### Lattice thermal conductivity at 300 K and minimum optical phonon frequency of crystals of space group Imm2

The lattice thermal conductivity at 300 K and minimum optical phonon frequency in this table were calculated for 15 crystals of space group Imm2 with r2SCAN. The calculations were run in the unnamed code.

| crystal | lattice thermal conductivity at 300 K (W/(m K)) | min. optical phonon at Γ (cm⁻¹) |
|---|---|---|
| Al2Ga3N5 | 96.10 | 136.66 |
| AlGa2AsP2 | 42.97 | 103.80 |
| Al2Se2S | 12.99 | 95.35 |
| Al2Ga3P5 | 42.43 | 89.48 |
| Zn2CdO3 | 16.12 | 77.56 |
| Al3Sb2As | 43.95 | 71.93 |
| Al3Sb2P | 37.94 | 71.58 |
| Al5Sb2As3 | 37.77 | 63.42 |
| AlGa2Sb2As | 28.42 | 62.02 |
| Ga5Sb3As2 | 20.55 | 53.77 |
| Al2Ga3Sb5 | 36.76 | 51.43 |
| GaIn4As2P3 | 20.44 | 47.23 |
| Cd3Te2Se | 4.88 | 36.20 |
| Cd3TeSeS | 4.52 | 35.48 |
| BeHg2S3 | 1.46 | 23.38 |

- As a rule, though with some exceptions, the crystals with the higher lattice thermal conductivities at 300 K also have the higher minimum optical phonon frequencies.
- Not every pair follows the pattern. For Al5Sb2As3 and Al2Se2S, the lattice thermal conductivities at 300 K are 37.77 W/(m K) and 12.99 W/(m K), so Al5Sb2As3 has the higher lattice thermal conductivity at 300 K, yet the minimum optical phonon frequencies are 63.42 cm⁻¹ and 95.35 cm⁻¹, and the minimum optical phonon frequency of Al5Sb2As3 is the lower one.
- The tendency is broken again by Al2Ga3Sb5 and Zn2CdO3. With 36.76 W/(m K), the lattice thermal conductivity at 300 K of Al2Ga3Sb5 is higher than the 16.12 W/(m K) of Zn2CdO3, whereas its minimum optical phonon frequency is lower, at 51.43 cm⁻¹ compared with 77.56 cm⁻¹.
- Al2Ga3N5 shows the highest lattice thermal conductivity at 300 K in the table (96.10 W/(m K)), while the lowest belongs to BeHg2S3 (1.46 W/(m K)).